For 10 films with (100) faces that contain oxygen I give here the band gap and ionisation energy. The values come from my own calculations with revPBE, run in GPAW. Before these calculations I relaxed the crystal structures with a different method, PBE.

| crystal | crystal structure | film | band gap (eV) | ionisation energy (eV) |
|---|---|---|---|---|
| MgSiO3(100) | C2/m | 18.8 Å | 4.5 | 7.6 |
| YClO(100) | P4/nmm | 9.8 Å | 4.3 | 5.8 |
| TiO2(100) | Pbcn | 9.2 Å | 2.4 | 7.6 |
| Mg3ZnO4(100) | I4/mmm | 10.7 Å | 2.4 | 4.6 |
| GeO2(100) | Pbcn | 4.4 Å | 2.2 | 7.9 |
| SiGeO4(100) | P-42_1m | 8.7 Å | 2.8 | 8.2 |
| Al2O3(100) | C2/m | 5.8 Å | 4.3 | 6.8 |
| HfO2(100) | Pca2_1 | 5.3 Å | 4.2 | 7.1 |
| Ta2O5(100) | Pmmn | 9.7 Å | 2.1 | 6.0 |
| ZrO2(100) | P4_2/nmc | 5.4 Å | 2.7 | 4.8 |

No crystal here exceeds the band gap of MgSiO3(100), which is 4.5 eV, and none falls below that of Ta2O5(100), which is 2.1 eV. I find no clear connection between ionisation energy and band gap among these crystals.